Calculated band gaps for crystals that contain strontium

What follows is a table of band gaps for 10 crystals that contain strontium, computed with vdW-DF-cx in SIESTA 5.4.2. All calculations start from structures already relaxed with PBE. Mean atomic mass in the table comes from the formula, not from the calculations.

| crystal | structure | mean atomic mass (u) | band gap (eV) |
|---|---|---|---|
| SrSnO3 | cubic perovskite | 51 | 0.7 |
| KSrHfBiO6 | F-43m | 61 | 1.0 |
| SrTiSnPbO6 | F-43m | 56 | 2.8 |
| Sr2RuSnO6 | I4/m | 49 | 0.0 |
| Sr2ZrSnO6 | P4/mbm | 48 | 2.5 |
| Sr4VAlO8 | C2/m | 40 | 1.1 |
| Sr2HfTiO6 | P4/mmm | 50 | 1.8 |
| SrNbO3 | cubic perovskite | 46 | 0.0 |
| Sr4TaAlO8 | C2/m | 49 | 2.9 |
| SrCo2As2 | I4/mmm | 71 | 0.0 |

For these crystals, knowing the mean atomic mass tells you little about the band gap.